For 13 crystals that contain platinum, the Drude plasma energy and degree of spin polarisation near the Fermi level were computed with PBEsol in VASP, and the results appear in the table.

| crystal | structure | Drude plasma energy (eV) | degree of spin polarisation (%) |
|---|---|---|---|
| NiPt2 | fluorite | 4.246 | 31.6 |
| Co2PtSi3 | P4/mmm | 4.943 | 41.3 |
| AlCoPt2 | R3m | 5.285 | 36.9 |
| FeCo2Pt | P-6m2 | 5.348 | 64.9 |
| Ni2PdPt | I-4m2 | 5.498 | 63.1 |
| CoCu2Pt | P4mm | 5.524 | 41.4 |
| FeNi2Pt | P2/m | 5.689 | 63.5 |
| FeNiPt2 | P-6m2 | 5.760 | 58.3 |
| CoNi2Pt | P2/m | 5.945 | 69.2 |
| Fe2NiPt | Cmmm | 5.946 | 39.0 |
| Ni2PdPt | Cmmm | 6.409 | 60.0 |
| Ag2PtIr | P4/mmm | 6.535 | 2.6 |
| CoPt | P4/mmm | 7.058 | 61.9 |

- The highest Drude plasma energy belonged to CoPt (7.058 eV), the lowest to NiPt2 (4.246 eV).
- No clear link between the degree of spin polarisation near the Fermi level and the Drude plasma energy emerged from these values.
- Ni2PdPt (I-4m2) and CoPt had nearly the same degree of spin polarisation near the Fermi level, 63.1 % and 61.9 %, but clearly different Drude plasma energies: 5.498 eV and 7.058 eV.